Calculated elastic constant C12, elastic constant C44 and shear modulus of crystals of space group R3m that contain selenium

The following table gives elastic constant C12, elastic constant C44 and shear modulus for 16 crystals of space group R3m that contain selenium. These are calculated values, obtained with the unnamed code at the PBEsol level.

<table>
<tr><th>crystal</th><th>C12 (GPa)</th><th>C44 (GPa)</th><th>shear modulus (GPa)</th></tr>
<tr><td>Zn3Hg2SeS4</td><td>51</td><td>20</td><td>23</td></tr>
<tr><td>ZnCd3SeS3</td><td>48</td><td>17</td><td>20</td></tr>
<tr><td>ZnAl4As4Se</td><td>46</td><td>33</td><td>37</td></tr>
<tr><td>Cd3HgSe3S</td><td>43</td><td>13</td><td>15</td></tr>
<tr><td>Hg5Se4S</td><td>43</td><td>12</td><td>14</td></tr>
<tr><td>Zn4TeSe3</td><td>41</td><td>24</td><td>27</td></tr>
<tr><td>CdPbTeSe</td><td>40</td><td>26</td><td>22</td></tr>
<tr><td>ZnInAsSe</td><td>40</td><td>23</td><td>26</td></tr>
<tr><td>Zn2TeSe</td><td>38</td><td>23</td><td>26</td></tr>
<tr><td>Hg5Te2Se3</td><td>37</td><td>12</td><td>14</td></tr>
<tr><td>Zn5Te4Se</td><td>36</td><td>22</td><td>25</td></tr>
<tr><td>GaCdSbSe</td><td>34</td><td>19</td><td>23</td></tr>
<tr><td>Hg5Te4Se</td><td>34</td><td>12</td><td>14</td></tr>
<tr><td>Cd5Te4Se</td><td>33</td><td>12</td><td>14</td></tr>
<tr><td>Mg2Zn2Te3Se</td><td>31</td><td>13</td><td>16</td></tr>
<tr><td>GeSe</td><td>27</td><td>43</td><td>34</td></tr>
</table>

On the whole, crystals with a higher elastic constant C44 also have a higher shear modulus. This does not hold for every pair. CdPbTeSe has the higher elastic constant C44 (26 GPa against 22 GPa for Zn5Te4Se), yet its shear modulus is lower: 22 GPa against 25 GPa.